The table below lists formation energy and mean nearest-neighbour distance for 15 crystals of space group Amm2, calculated with PBEsol in VASP. Mean atomic mass comes from the formula alone, not from the calculations.

| crystal | formation energy (eV/atom) | mean nearest-neighbour distance (Å) | mean atomic mass (u) |
|---|---|---|---|
| AgAu2PdPt2 | 0.000 | 2.7721 | 166 |
| Sc2Hf4FeSb2 | -0.471 | 2.7385 | 123 |
| TiTaNbRu3 | -0.413 | 2.6348 | 104 |
| Ta2NbCo3SiGe2 | -0.516 | 2.4359 | 89 |
| Ba3PbO4 | -2.302 | 2.5105 | 85 |
| NbW4MoSi8Ge4 | -0.349 | 2.6206 | 80 |
| GaIn3SbP3 | -0.171 | 2.4862 | 79 |
| Fe2CoNi8Pt | -0.059 | 2.4410 | 70 |
| Al2GaInAs3P | -0.334 | 2.4556 | 62 |
| Mn2Fe2Ni11Pd | -0.081 | 2.4505 | 61 |
| Mn4Cu4As3P | -0.061 | 2.3562 | 61 |
| Sr2ZrPbO6 | -2.541 | 2.1688 | 57 |
| MgZnCd2O4 | -1.535 | 2.0340 | 47 |
| HfTi3O8 | -3.189 | 1.8819 | 38 |
| GaB3P2N2 | -0.109 | 1.7685 | 24 |

The largest mean nearest-neighbour distance in the table belongs to AgAu2PdPt2 (2.7721 Å), the smallest to GaB3P2N2 (1.7685 Å). Crystals with a higher mean atomic mass tend to have a larger mean nearest-neighbour distance as well, though not without exceptions. Compare Ta2NbCo3SiGe2 with GaIn3SbP3: mean atomic mass 89 u against 79 u, so Ta2NbCo3SiGe2 has the higher mean atomic mass. Its mean nearest-neighbour distance, 2.4359 Å, is still smaller than the 2.4862 Å of GaIn3SbP3.